**Mean nearest-neighbour distance and density computed for crystals of space group P6_3/mmc**

For 8 crystals of space group P6_3/mmc we compute the mean nearest-neighbour distance and density with PBEsol, using GPAW, and collect the results in the table below. Unlike the other columns, the mean atomic mass requires no calculation, since the formula determines it.

```
crystal,mean nearest-neighbour distance (Å),mean atomic mass (u),density (g/cm³)
ZrIr3,2.74,167,18.1
Zn2Pb,2.86,113,9.6
Nb2Co3Ni,2.48,70,9.5
Nb2CrCo3,2.48,69,9.2
LuAlO3,1.93,50,7.3
BaMnO3,2.09,48,5.9
SrLiP,2.74,42,3.2
RbMgF3,2.18,33,4.0
```

ZrIr3 shows the highest density in the table (18.1 g/cm³), while SrLiP shows the lowest (3.2 g/cm³). The mean atomic mass and the density largely move together: where the mean atomic mass is higher, the density is usually higher too. SrLiP and RbMgF3 depart from the trend. With a mean atomic mass of 42 u, SrLiP exceeds RbMgF3 (33 u), yet the density of SrLiP, 3.2 g/cm³, is lower than that of RbMgF3, 4.0 g/cm³. The heavier atoms of SrLiP would by themselves make it denser than RbMgF3. The room they take up reverses this: the volume per atom is 21.7 Å³ for SrLiP and 14.0 Å³ for RbMgF3.